Using Quantum ESPRESSO 7.5, the lattice parameter b and volume per atom were calculated at the PBEsol level for 9 crystals of space group Pc that contain sulfur, and the values are summarised in the following table.

```
crystal       b (Å)  volume per atom (Å³)
Fe2GeSeS2    5.6180                 14.10
Cs2H2SeSO8   5.9295                 16.90
HfSnS4       6.3017                 19.90
CaZrCu2S4    6.7668                 17.11
CaLi2ZrS4    7.4226                 18.98
Na2CaZrS4    7.6575                 20.86
CaZrAu2S4    7.9533                 22.03
CaZrHg2S4    8.1370                 23.20
Zn2Cd4Se3S3  8.1944                 24.45
```

At 24.45 Å³, the volume per atom of Zn2Cd4Se3S3 is the largest in the set. The smallest value, 14.10 Å³, belongs to Fe2GeSeS2. The lattice parameter b and the volume per atom broadly increase together across the table. CaZrCu2S4 and HfSnS4 depart from this pattern: with 6.7668 Å against 6.3017 Å, CaZrCu2S4 has the larger lattice parameter b, yet its volume per atom of 17.11 Å³ is smaller than the 19.90 Å³ found for HfSnS4.